This table holds calculated surface energy and work function for 9 films with (10-10) faces. The method was r2SCAN, run in VASP.

\begin{tabular}{lrrrr}
\hline
crystal & crystal structure & film & surface energy (J/m²) & work function (eV) \\
\hline
HfCr2(10-10) & P6\_3/mmc & 4.3 Å & 2.75 & 3.57 \\
ScOs2(10-10) & P6\_3/mmc & 13.4 Å & 2.62 & 3.62 \\
PtAs(10-10) & NiAs type & 10.1 Å & 0.64 & 4.94 \\
ZrS(10-10) & NiAs type & 5.8 Å & 1.04 & 3.38 \\
CrAg2O2(10-10) & P-3m1 & 7.6 Å & 1.20 & 4.66 \\
Mg2Sc(10-10) & P6\_3/mmc & 8.3 Å & 0.92 & 3.57 \\
Zn5Au(10-10) & P-62m & 12.4 Å & 1.00 & 3.89 \\
Ni3Sn(10-10) & P6\_3/mmc & 13.6 Å & 1.46 & 4.48 \\
Cr2N(10-10) & P-31m & 16.3 Å & 2.47 & 4.29 \\
\hline
\end{tabular}

HfCr2(10-10) has the highest surface energy in the table, at 2.75 J/m². PtAs(10-10) has the lowest surface energy, at 0.64 J/m². Sorting by surface energy does not sort by work function. In this set they seem unrelated. For the 3 crystals that contain chromium, the surface energy averages 2.14 J/m². For all the others it averages 1.28 J/m².